## Table of work function and surface energy for films with (100) faces

Below you find the work function and surface energy for 14 films with (100) faces. The numbers are calculated values. We used PBEsol in VASP.

```
crystal          crystal structure    film  work function (eV)  surface energy (J/m²)
YSc2In2N5(100)                C2/m   4.7 Å                5.00                    2.2
CuAg2Sn(100)                Pmn2_1   6.9 Å                4.55                    0.8
InCo2Sb(100)                  C2/m  12.1 Å                4.39                    1.4
HfTiSi2Ge2(100)                 C2   4.3 Å                4.28                    1.5
W2Mo3(100)                    C2/m  10.5 Å                4.19                    3.6
Zr5C2N3(100)                  C2/m   7.3 Å                2.71                    2.1
Nb4V2C3N3(100)                C2/m   4.6 Å                4.11                    2.8
Sc2Ni2Sn(100)               P4/mbm   7.0 Å                3.51                    1.6
V3B4(100)                     Immm   7.4 Å                4.64                    4.2
Ga3Co(100)                P4_2/mnm  12.4 Å                4.53                    1.8
ThMn2Ge2(100)               I4/mmm   4.0 Å                4.24                    1.9
WMoN2(100)                    Imm2   5.7 Å                4.48                    2.1
TaTe4(100)                  P4/mcc  13.0 Å                4.79                    0.2
ZrPtGe2(100)                Pmn2_1   4.1 Å                4.54                    1.3
```

YSc2In2N5(100) has the largest work function in the table, at 5.00 eV. Zr5C2N3(100) has the smallest work function, at 2.71 eV. Sort the crystals by the surface energy, and the work function shows no clear pattern.